# Comparing band gap, effective hole mass and effective electron mass among crystals of three elements

The table summarizes HSEsol results from VASP 6.6.1 for the band gap, effective hole mass and effective electron mass of 6 crystals of three elements. The geometries were taken from an earlier relaxation carried out with PBEsol.

| crystal | structure | band gap (eV) | hole mass (mₑ) | electron mass (mₑ) |
|---|---|---|---|---|
| ZnCd3Te4 | Cm | 1.6 | 0.26 | 0.1 |
| InBN2 | P3m1 | 1.9 | 0.51 | 0.2 |
| Mg3ZnTe4 | Cm | 2.5 | 0.39 | 0.2 |
| ScBN2 | P3m1 | 3.1 | 1.04 | 0.9 |
| GaBN2 | P3m1 | 4.7 | 0.69 | 0.4 |
| AlBN2 | P3m1 | 5.4 | 0.77 | 0.5 |

The effective electron mass and the effective hole mass tend to rise together, with a larger effective electron mass generally accompanied by a larger effective hole mass. When a single element is replaced by the next heavier member of its group, the effective hole mass decreases each time (AlBN2 0.77 mₑ, GaBN2 0.69 mₑ, InBN2 0.51 mₑ). The effective hole mass spans from 0.26 mₑ for ZnCd3Te4 up to 1.04 mₑ for ScBN2.